Crystals of space group C2/m, with calculated Poisson's ratio and density

For 13 crystals of space group C2/m, the Poisson's ratio and density were calculated with EAM, using LAMMPS. The results are given in the following table.

| crystal | Poisson's ratio | density (g/cm³) |
|---|---|---|
| Pd2Pt3 | 0.392 | 17.919 |
| TiW6 | 0.280 | 16.931 |
| TiW4 | 0.280 | 16.009 |
| Co3Pt2 | 0.379 | 15.106 |
| CoNi2Pt | 0.355 | 13.267 |
| WMo3 | 0.305 | 12.429 |
| FePd3 | 0.370 | 11.129 |
| FeNi4Pd2 | 0.363 | 9.736 |
| FeCo2Pd | 0.371 | 9.573 |
| Fe2CoNi3Pd2 | 0.344 | 9.421 |
| CoCu | 0.311 | 8.858 |
| Co2Cu | 0.325 | 8.847 |
| Mg2Ag5 | 0.392 | 7.604 |

Averaged over the 3 crystals that contain tungsten, the Poisson's ratio is 0.288, against 0.360 for the remaining crystals. In this table the Poisson's ratio and the density show no clear relation.